The table lists the Young's modulus, transverse speed of sound and density of 14 crystals of space group Amm2 that contain oxygen. All values were calculated with SevenNet-l3i5 in SevenNet 0.13.0.

| crystal | Young's modulus (GPa) | transverse speed of sound (km/s) | density (g/cm³) |
|---|---|---|---|
| Sr2HfTiO6 | 190 | 3.489 | 6.144 |
| Y3BiSe2O4 | 51 | 1.709 | 6.289 |
| Mn2SeSO8 | 71 | 2.769 | 3.627 |
| Ca2Ir2S5O | 47 | 1.718 | 5.792 |
| Zr3NbO8 | 128 | 2.812 | 5.906 |
| MgTiGeO5 | 176 | 4.049 | 4.090 |
| CaZn3O4 | 62 | 2.253 | 4.368 |
| SrCaIr2O6 | 162 | 2.719 | 8.290 |
| Hf3NbO8 | 107 | 2.041 | 9.263 |
| IrWO5 | 173 | 2.833 | 8.025 |
| KScSn2O6 | 128 | 3.103 | 5.045 |
| Zn3CdO4 | 73 | 2.186 | 5.478 |
| K2NbSbO6 | 221 | 4.308 | 4.871 |
| ScNbPb2O6 | 100 | 2.259 | 7.450 |

The Young's modulus and the transverse speed of sound mostly rise together. A crystal with a higher Young's modulus usually has a higher transverse speed of sound. Compare Hf3NbO8 and Mn2SeSO8. The Young's modulus is higher for Hf3NbO8, 107 GPa against 71 GPa. Still, the transverse speed of sound of Hf3NbO8 is lower, 2.041 km/s against 2.769 km/s. Of all the crystals, K2NbSbO6 has the highest Young's modulus. It is 221 GPa. At the other end stands Ca2Ir2S5O, with 47 GPa.